**Computed values: formation energy and density of states near the Fermi level of crystals that contain palladium**

In this example, GPAW 26.7.0 and PBE were used to calculate the formation energy and density of states near the Fermi level for 10 crystals that contain palladium, and the results are collected in the table below.

<table>
<tr><th>crystal</th><th>structure</th><th>formation energy (eV/atom)</th><th>DOS within 0.2 eV of the Fermi level (states/eV per atom)</th></tr>
<tr><td>Mg2PdPt</td><td>Heusler</td><td>-0.78</td><td>0.38</td></tr>
<tr><td>Pd2Si</td><td>antifluorite</td><td>-0.60</td><td>0.60</td></tr>
<tr><td>Ni2PdIrSi4</td><td>Pm</td><td>-0.54</td><td>0.26</td></tr>
<tr><td>PdPtGe</td><td>P-62m</td><td>-0.48</td><td>0.24</td></tr>
<tr><td>TiAgPd2</td><td>Pmmn</td><td>-0.41</td><td>0.62</td></tr>
<tr><td>Pd5SiSn</td><td>R3m</td><td>-0.36</td><td>0.50</td></tr>
<tr><td>NiPdB</td><td>Pmn2_1</td><td>-0.16</td><td>0.34</td></tr>
<tr><td>MnNi2Pd</td><td>P4mm</td><td>0.01</td><td>1.14</td></tr>
<tr><td>Co3NiPdPt</td><td>Pmm2</td><td>0.01</td><td>1.17</td></tr>
<tr><td>Co2NiPd</td><td>Pmmm</td><td>0.06</td><td>1.20</td></tr>
</table>

A quick scan shows that the density of states near the Fermi level ranges from 0.24 states/eV per atom for PdPtGe up to 1.20 states/eV per atom for Co2NiPd. Next, compare density of states near the Fermi level and formation energy. In this table, a higher density of states near the Fermi level usually goes along with a higher formation energy. Looking closely, Mg2PdPt and PdPtGe do not fit the pattern. The density of states near the Fermi level is 0.38 states/eV per atom for Mg2PdPt and 0.24 states/eV per atom for PdPtGe, while the formation energy is -0.78 eV/atom for Mg2PdPt and -0.48 eV/atom for PdPtGe, so the formation energy of Mg2PdPt is lower. Here is another way to group the data. Taking only the 5 crystals that contain nickel, the mean density of states near the Fermi level is 0.82 states/eV per atom. All the others give 0.47 states/eV per atom.